Calculated density and mean nearest-neighbour distance of crystals that contain aluminium

We calculate the density and mean nearest-neighbour distance of 15 crystals that contain aluminium with HSE06, using the unnamed code, and collect the results in the table below. The mean atomic mass is not a result of the calculations. It follows directly from the formula.

| crystal | density (g/cm³) | mean atomic mass (u) | mean nearest-neighbour distance (Å) |
|---|---|---|---|
| NbAl (P4/mmm) | 6.0 | 59.9 | 2.8072 |
| ZrHfAl4 (F-43m) | 6.0 | 62.9 | 2.7934 |
| AlAg2 (Cmcm) | 8.0 | 80.9 | 2.7839 |
| AlGa2Cd3Bi3Te3 (Cm) | 6.2 | 126.1 | 2.7392 |
| AlRu3W2 (P4/mmm) | 13.7 | 116.3 | 2.6221 |
| AlCu5Hg2 (I4/mmm) | 10.7 | 93.2 | 2.5995 |
| TiAlCo2 (P4/mmm) | 6.7 | 48.2 | 2.4939 |
| VAlNi2 (Heusler) | 6.9 | 48.8 | 2.4861 |
| Al3Ru2 (P-3m1) | 6.2 | 56.6 | 2.4847 |
| Zn3Al3SbAs2Se3 (Cm) | 4.5 | 65.5 | 2.4618 |
| V12AlSn3 (Fm-3) | 7.1 | 62.2 | 2.4512 |
| Al3Co (P6_3/mmc) | 4.3 | 35.0 | 2.4049 |
| Al3GaP2N2 (I4/mmm) | 4.0 | 30.1 | 2.2901 |
| AlGa4P4N (R3m) | 4.0 | 44.4 | 2.2315 |
| Ba2ScAl3O8 (P3) | 4.0 | 37.8 | 1.9197 |

Sort the table by mean nearest-neighbour distance, and the mean atomic mass mostly increases along with it. The tendency breaks for NbAl and AlCu5Hg2. With 2.8072 Å against 2.5995 Å, the mean nearest-neighbour distance of NbAl is larger, yet its mean atomic mass (59.9 u) is lower than that of AlCu5Hg2 (93.2 u). Compare TiAlCo2 and V12AlSn3 as well. Of the two, TiAlCo2 shows the larger mean nearest-neighbour distance, 2.4939 Å against 2.4512 Å, and still its mean atomic mass of 48.2 u is lower than the 62.2 u of V12AlSn3.